Density of states near the Fermi level, net spin moment per atom and Fermi velocity of crystals of two elements

The table lists density of states near the Fermi level, net spin moment per atom and Fermi velocity for 9 crystals of two elements. All values were calculated with r2SCAN in GPAW 26.7.0. The crystal structures come from an earlier relaxation with PBE.

```
crystal	structure	DOS within 0.2 eV of the Fermi level (states/eV per atom)	net moment per atom (μB)	mean Fermi velocity (×10⁵ m/s)
MnZn	CsCl type	0.6	1.78	4.7
Mn3Al	Fm-3m	0.7	1.48	2.4
VSe	NiAs type	0.3	1.39	4.1
MnO2	fluorite	0.3	1.00	3.5
FeSn2	P4/mmm	0.2	0.69	8.1
Ni3Pd	P-6m2	1.7	0.67	2.1
NiPd	R-3m	0.5	0.57	5.1
ZrCo	CsCl type	0.5	0.50	5.4
AlNi3	Cu3Au type	0.6	0.23	3.2
```

Net spin moment per atom ranges from 0.23 μB for AlNi3 to 1.78 μB for MnZn. In this table, Fermi velocity and net spin moment per atom show no clear relation. The mean net spin moment per atom is 1.42 μB over the 3 crystals that contain manganese. Over the others it is 0.67 μB.